**Calculated density, Young's modulus and Debye temperature for crystals of space group Im-3m**

For 13 crystals of space group Im-3m, the density, Young's modulus and Debye temperature were calculated with PBEsol using VASP 6.6.1, and the results are collected in the table below.

| crystal | density (g/cm³) | Young's modulus (GPa) | elastic Debye temperature (K) |
|---|---|---|---|
| CsK3Au4 | 6.914 | 23.54 | 122 |
| Y4Cd3Hg | 7.438 | 74.02 | 222 |
| Y4In3Cu | 6.483 | 82.34 | 253 |
| LiSc3Pd4 | 7.138 | 80.46 | 267 |
| AlGa3Ir4 | 15.242 | 176.76 | 288 |
| Sc4Ag3Rh | 6.814 | 103.46 | 301 |
| Sc3AlIr4 | 12.495 | 236.38 | 360 |
| Ti4FeRe3 | 11.786 | 261.09 | 399 |
| Al4RuOs3 | 12.099 | 317.56 | 447 |
| Al4Ru3Os | 9.418 | 303.23 | 497 |
| Ca12Si3SnO4 | 3.005 | 122.79 | 497 |
| ZnAl3Rh4 | 8.835 | 287.52 | 502 |
| Al4NiRu3 | 7.592 | 285.90 | 544 |

At the top of the range for Young's modulus is Al4RuOs3, with 317.56 GPa. At the bottom is CsK3Au4, with 23.54 GPa. If the crystals are compared in pairs, the one with the higher Debye temperature usually also has the higher Young's modulus. The trend does not hold everywhere. Compare Al4NiRu3 and Al4RuOs3, with a Debye temperature of 544 K and 447 K respectively. Although Al4NiRu3 has the higher Debye temperature, its Young's modulus of 285.90 GPa is lower than the 317.56 GPa found for Al4RuOs3. Ca12Si3SnO4 and ZnAl3Rh4 have nearly the same Debye temperature (497 K and 502 K), but clearly different values of Young's modulus: 122.79 GPa and 287.52 GPa. For the 6 crystals that contain aluminium, the mean Young's modulus comes to 267.89 GPa. For all other crystals it is 106.81 GPa.